### Crystals of space group Cmc2_1 that contain arsenic: volume per atom and lattice parameter c

This table holds the volume per atom and lattice parameter c of 15 crystals of space group Cmc2_1 that contain arsenic. The numbers come from r2SCAN calculations run in VASP. No calculation is needed for the mean atomic mass. The formula gives it.

| crystal | volume per atom (Å³) | c (Å) | mean atomic mass (u) |
|---|---|---|---|
| MoAsP | 15.8 | 5.16 | 67 |
| WAs2 | 17.1 | 5.31 | 111 |
| B3AsP2 | 12.3 | 5.39 | 28 |
| Ga3AsN2 | 14.4 | 5.61 | 52 |
| CuPtAsS2 | 17.5 | 5.87 | 80 |
| Al3As2N | 17.6 | 5.95 | 41 |
| Ga3As2N | 18.2 | 6.07 | 62 |
| TaMo3As4 | 16.7 | 6.09 | 96 |
| Ga3As2P | 21.9 | 6.50 | 65 |
| Al3As2P | 22.0 | 6.50 | 44 |
| Pd2As | 15.7 | 6.57 | 96 |
| AlGa2As3 | 22.8 | 6.59 | 65 |
| Ga4SbAs3 | 24.2 | 6.72 | 78 |
| Ga2InAs3 | 24.5 | 6.74 | 80 |
| In3As2P | 27.5 | 7.00 | 88 |

- In3As2P has the largest lattice parameter c in the table, with 7.00 Å. MoAsP has the smallest lattice parameter c, with 5.16 Å.
- Compare the volume per atom and lattice parameter c columns. Mostly, where the volume per atom is larger, the lattice parameter c is larger too.
- Take Al3As2N and Pd2As. The volume per atom of Al3As2N is larger (17.6 Å³ vs. 15.7 Å³), but its lattice parameter c is smaller (5.95 Å vs. 6.57 Å). This goes against the trend.